Surface energy and work function for films that contain silicon

I calculated the surface energy and work function of 20 films that contain silicon with PBE, using VASP 6.6.1, and put the results in the table below.

| crystal | crystal structure | film | surface energy (J/m²) | work function (eV) |
|---|---|---|---|---|
| TiSi2(100) | Cmcm | 5.3 Å | 2.07 | 4.5 |
| CoSi2(111) | fluorite | 12.4 Å | 1.48 | 5.0 |
| NiSi(010) | Pmmn | 8.2 Å | 1.59 | 4.9 |
| TiTaSi4(010) | P2_1/m | 7.2 Å | 1.41 | 4.3 |
| NiRu2Si6(100) | Immm | 3.9 Å | 1.21 | 4.7 |
| Pt2Si(101) | I4/mmm | 9.9 Å | 1.24 | 4.9 |
| Co2NiSi6(101) | I4/mmm | 3.7 Å | 1.53 | 4.8 |
| HfTiSi2(110) | Pmc2_1 | 9.0 Å | 2.07 | 3.4 |
| LaScSi(100) | I4/mmm | 6.5 Å | 1.17 | 3.2 |
| Ta2NbSi3Ge3(001) | C2 | 13.4 Å | 2.02 | 4.3 |
| HfPdSi(010) | Pnma | 7.8 Å | 2.25 | 4.4 |
| CaSi2(11-20) | CdI2 type | 9.7 Å | 0.77 | 3.9 |
| Ti3Co2NiSi3(110) | Amm2 | 7.0 Å | 2.53 | 4.1 |
| ZrHfSi2(010) | Pmc2_1 | 15.9 Å | 2.28 | 3.9 |
| NiPtSiGe(010) | P2_1/m | 7.1 Å | 1.40 | 4.7 |
| MoSi2(001) | I4/mmm | 15.7 Å | 2.31 | 4.5 |
| Si5C3(11-20) | R3m | 4.8 Å | 1.37 | 4.7 |
| TaSi2SnC2(11-20) | P3m1 | 9.3 Å | 1.42 | 4.5 |
| WSiGe(010) | Pmmn | 8.1 Å | 1.83 | 4.5 |
| Na2CdSi(110) | F-43m | 7.4 Å | 0.39 | 2.6 |

I can't see any clear relation between the surface energy and the work function in this table. Ti3Co2NiSi3(110) has the highest surface energy in the table at 2.53 J/m², and Na2CdSi(110) has the lowest surface energy at 0.39 J/m².